## Results for films with (11-20) faces: mean nearest-neighbour distance and surface energy

You'll find 13 films with (11-20) faces listed below together with their mean nearest-neighbour distance and surface energy, each calculated with PET-MAD-S 1.6 using UPET.

```
crystal         crystal structure    film  mean nearest-neighbour distance (Å)  surface energy (J/m²)
HfSiC2(11-20)                 R3m   8.2 Å                               1.9218                    1.6
InPb(11-20)                  R-3m   7.0 Å                               3.2071                    0.3
Al2TeC(11-20)                 R3m   5.4 Å                               2.0903                    0.8
GeTe(11-20)                   R3m  16.9 Å                               2.7762                    0.3
HfWN2(11-20)                P-6m2   7.4 Å                               2.1148                    2.7
HgZnTe2(11-20)                R3m   4.5 Å                               2.6301                    0.2
Sc3AlN4(11-20)               R-3m   6.2 Å                               1.9985                    2.7
ZnTe(11-20)              wurtzite   6.4 Å                               2.5901                    0.3
TaCu(11-20)               WC type   9.8 Å                               2.5467                    1.9
AgSnSe2(11-20)               R-3m   4.1 Å                               2.5784                    0.3
AlAgTe2(11-20)               P3m1   6.6 Å                               2.6062                    0.2
Li4CdP2(11-20)               R-3m   4.4 Å                               2.3928                    0.5
WMoC(11-20)                  P3m1   6.1 Å                               2.0582                    3.3
```

- With a mean nearest-neighbour distance of 2.0903 Å, Al2TeC(11-20) is very close to WMoC(11-20) at 2.0582 Å. Their surface energy is another matter, at 0.8 J/m² and 3.3 J/m² respectively.
- Broadly, the larger the mean nearest-neighbour distance, the lower the surface energy, though the rule is not strict.
- Take InPb(11-20) and AlAgTe2(11-20), which do not fit: the mean nearest-neighbour distance of InPb(11-20) is larger (3.2071 Å, against 2.6062 Å for AlAgTe2(11-20)), whilst its surface energy is higher (0.3 J/m², against 0.2 J/m²).
- Averaged over the 5 crystals that contain tellurium, the surface energy is 0.4 J/m². For the others it is 1.7 J/m².